Calculations with PBE in GPAW 26.7.0 gave the electron affinity, ionisation energy and band gap of 18 films with (110) faces, which are listed in the table. Structure relaxation had been done earlier with PBEsol.

| crystal | crystal structure | film | electron affinity (eV) | ionisation energy (eV) | band gap (eV) |
|---|---|---|---|---|---|
| TiO2(110) | P4_2/mnm | 13.0 Å | 5.256 | 7.4 | 2.13 |
| HfSnS4(110) | Imma | 10.2 Å | 5.029 | 6.2 | 1.17 |
| In2Se3(110) | Imm2 | 11.6 Å | 4.393 | 5.6 | 1.25 |
| GaP(110) | zinc blende | 9.6 Å | 4.287 | 5.3 | 1.00 |
| AgCl(110) | rock salt | 3.8 Å | 4.260 | 6.0 | 1.76 |
| ZrTiO4(110) | Pmc2_1 | 10.7 Å | 4.249 | 7.3 | 3.06 |
| GaN(110) | zinc blende | 8.1 Å | 4.141 | 5.8 | 1.63 |
| HgTe(110) | zinc blende | 6.9 Å | 4.036 | 4.8 | 0.81 |
| AlSb(110) | zinc blende | 17.4 Å | 3.989 | 4.7 | 0.66 |
| ZnSe(110) | zinc blende | 15.9 Å | 3.952 | 5.6 | 1.69 |
| GeSe2(110) | I-42d | 6.1 Å | 3.888 | 5.4 | 1.52 |
| GaSb(110) | zinc blende | 8.6 Å | 3.748 | 4.4 | 0.62 |
| ZrSiO4(110) | I4_1/amd | 9.4 Å | 3.499 | 7.8 | 4.30 |
| PbSnS2(110) | P4/mmm | 8.7 Å | 3.393 | 3.6 | 0.20 |
| ZnTe(110) | zinc blende | 13.0 Å | 3.321 | 5.1 | 1.78 |
| Li3Sb(110) | Fm-3m | 11.5 Å | 3.072 | 4.0 | 0.88 |
| Mg2ZnSnO4(110) | – | 8 Å, Sn at the surface | 2.573 | 4.5 | 1.91 |
| ZrNF(110) | half-Heusler | 3.6 Å | 2.077 | 5.6 | 3.53 |

Where the band gap was larger, the ionisation energy was usually higher too. Against this, Mg2ZnSnO4(110) had a larger band gap than HfSnS4(110) (1.91 eV and 1.17 eV), while its ionisation energy was lower (4.5 eV and 6.2 eV). The 3 crystals that contain zirconium had a mean band gap of 3.63 eV. The others had a mean of 1.27 eV. The largest band gap in the table belonged to ZrSiO4(110) (4.30 eV), the smallest to PbSnS2(110) (0.20 eV).